Crystals that contain carbon compared by densities of states near the Fermi level

The densities of states near the Fermi level of 17 crystals that contain carbon were calculated with RPBE, using Quantum ESPRESSO, and are collected in the table. All structures were first relaxed using PBEsol. The mean atomic mass needs no calculation beyond the formula itself.

```
crystal	structure	mean atomic mass (u)	DOS within 0.2 eV of the Fermi level (states/eV per atom)
HfNb2CN2	I4/mmm	67.4	0.426
ZrVWC2	R3m	70.0	0.329
Ti3CN2	I4/mmm	30.6	0.347
Ni6BC2	P-62m	43.0	0.472
TaVWC2	R3m	88.0	0.606
Cr4GaTlC2	P-6m2	63.3	0.999
TaNb2CN2	P3m1	67.8	0.398
Ni6Si2C	P-62m	46.7	0.290
ZrHf2CN2	I4/mmm	81.4	0.233
HfTi2CN2	I4/mmm	52.4	0.370
Ti3V2CN4	R3m	31.4	0.493
Cr4AlGaC2	P-6m2	41.1	0.786
HfVWC2	R3m	87.5	0.318
Zr2MoC	P6_3/mmc	72.6	0.980
Zr4WC5	R-3m	60.9	0.231
Zr2HfC	P6_3/mmc	93.2	0.518
Zr2HfCN2	I4/mmm	66.8	0.253
```

Across this table, the mean atomic mass gives no clear guide to the density of states near the Fermi level. At 0.999 states/eV per atom, the density of states near the Fermi level of Cr4GaTlC2 is the highest in the table. That of Zr4WC5, 0.231 states/eV per atom, is the lowest.